# Calculated values of longitudinal speed of sound, transverse speed of sound, Poisson's ratio and shear modulus for crystals of space group Pmma

Listed below are 8 crystals of space group Pmma. For each, the longitudinal speed of sound, transverse speed of sound, Poisson's ratio and shear modulus were obtained by calculation with PBEsol in the unnamed plane-wave code.

| crystal | longitudinal speed of sound (km/s) | transverse speed of sound (km/s) | Poisson's ratio | shear modulus (GPa) |
|---|---|---|---|---|
| TaNbPd2 | 4.80 | 2.05 | 0.39 | 53 |
| ZrTaV4 | 4.87 | 1.63 | 0.44 | 23 |
| AlCuPd2 | 5.33 | 2.64 | 0.34 | 65 |
| IrW | 5.48 | 3.11 | 0.26 | 205 |
| TaNbP2 | 5.66 | 2.77 | 0.34 | 68 |
| TaNbN2 | 7.35 | 4.30 | 0.24 | 222 |
| TaVB4 | 8.23 | 5.04 | 0.20 | 230 |
| VCrB4 | 10.27 | 6.32 | 0.20 | 214 |

Crystals with a higher shear modulus tend to have a lower Poisson's ratio. Of TaNbN2 and VCrB4, it is TaNbN2 that has the higher shear modulus (222 GPa, against 214 GPa for VCrB4). Its Poisson's ratio, however, is higher: 0.24 against 0.20. The highest shear modulus in the table belongs to TaVB4, with 230 GPa, and the lowest to ZrTaV4, with 23 GPa.